Here are 10 point defects in crystals that contain aluminium with their distance to the site's neighbours and change in volume per atom, calculated with PBEsol using the unnamed code.

```
crystal    crystal structure                                            defect  mean distance to neighbours (Å)  change in volume (%)
TiAlMo2C2           P6_3/mmc                                           6.25% V                             2.02                  −0.4
Al3AsN2                I-4m2  20% Se, −0.75% biaxial strain in the (001) plane                             2.40                   0.1
AlB2                  P6/mmm                        Si-doped, cell of 24 atoms                             2.40                   0.7
AlP              zinc blende                        Se-doped, cell of 54 atoms                             2.53                   0.5
AlRu               CsCl type                        Co-doped, cell of 32 atoms                             2.55                  −0.8
Al                       fcc                                           3.7% Ta                             2.81                   0.0
Al2Ru                 I4/mmm                        Cd-doped, cell of 48 atoms                             2.84                   0.9
Ti3Al               P6_3/mmc                        Sc-doped, cell of 24 atoms                             2.89                   1.4
AlSb             zinc blende                        Pb-doped, cell of 54 atoms                             2.91                   1.3
Al2Cu                 I4/mcm                                          3.12% Na                             2.99                   1.1
```

The largest distance to the site's neighbours belongs to Al2Cu with 3.12% Na (2.99 Å), while TiAlMo2C2 with 6.25% V has the smallest (2.02 Å). There is a tendency for a larger change in volume per atom to come with a larger distance to the site's neighbours. Against this, Si-doped AlB2 has a larger change in volume per atom than Al with 3.7% Ta (0.7 % against 0.0 %), while its distance to the site's neighbours is smaller: 2.40 Å against 2.81 Å. Another case is Al3AsN2 with 20% Se, which has a larger change in volume per atom than Co-doped AlRu (0.1 % vs. −0.8 %) and still ends up with a smaller distance to the site's neighbours: 2.40 Å, compared with 2.55 Å for Co-doped AlRu.